# Sheets that contain sulfur: electron affinity, minimum direct gap and ionisation energy

For 9 sheets that contain sulfur, the electron affinity, minimum direct gap and ionisation energy listed here were obtained from calculations with vdW-DF-cx, carried out in SIESTA. All structures used here were first relaxed with PBE+D3(BJ).

| crystal | form | electron affinity (eV) | minimum direct gap (eV) | ionisation energy (eV) |
|---|---|---|---|---|
| Ti2Sn3S10 | single layer | 5.59 | 0.902 | 6.4 |
| ZrHfS4 | 3 layers | 5.36 | 0.925 | 6.3 |
| ZrHf3S8 | single layer | 5.22 | 1.085 | 6.3 |
| InS | turned 180°, S over a hollow | 4.57 | 1.413 | 6.0 |
| MoTeS | 2 layers | 5.00 | 1.425 | 5.8 |
| SnS2 | 5 layers | 5.36 | 1.623 | 6.6 |
| W2MoS6 | single layer | 4.11 | 1.857 | 6.0 |
| Ga3SeS2 | 2 layers | 3.82 | 1.898 | 5.7 |
| HfS2 | 2 layers | 5.20 | 1.934 | 6.3 |

Taken as a whole, the table shows a smaller electron affinity for crystals whose minimum direct gap is larger. An exception is found in SnS2 and InS. The minimum direct gap of SnS2 is larger (1.623 eV against 1.413 eV), but its electron affinity, at 5.36 eV, is larger than that of InS, at 4.57 eV. Ga3SeS2 and HfS2 have nearly the same minimum direct gap (1.898 eV and 1.934 eV) but clearly different values of electron affinity (3.82 eV and 5.20 eV). Of the crystals in the table, HfS2 has the largest minimum direct gap, at 1.934 eV, and Ti2Sn3S10 the smallest, at 0.902 eV.